**Computed band gap and effective electron mass of selected crystals that contain oxygen**

This table lists the band gap and effective electron mass of 10 crystals that contain oxygen, calculated with PBE in CP2K 2026.2. Structural relaxation was carried out separately, with PBEsol, before the properties were computed. The mean atomic mass is not a calculated result. It follows directly from the chemical formula.

```
crystal            band gap (eV)  mean atomic mass (u)  electron mass (mₑ)
Au8SO3 (P-42m)               0.4                 138.0                0.61
Sr2HfPbO6 (Fm-3m)            2.8                  65.7                0.33
La2O3 (P-3m1)                3.8                  65.2                0.94
BaTaSbO6 (P312)              2.8                  59.6                0.56
TiHgO3 (R-3c)                1.5                  59.3                0.43
LaScAlBiO6 (I-4)             2.2                  51.6                0.36
Ba3Ti2SnO9 (Cmm2)            2.4                  51.4                1.08
ZrGeO3 (Pnma)                2.1                  42.4                1.26
SrTi2SnO6 (Fm-3m)            1.4                  39.8                0.58
MgSc2O4 (I4/mmm)             2.5                  25.5                0.83
```

In this table, the band gap and the mean atomic mass show no clear relation. Of the crystals listed, La2O3 has the largest band gap (3.8 eV) and Au8SO3 the smallest (0.4 eV).

Measured band gaps are usually larger than those obtained with PBE.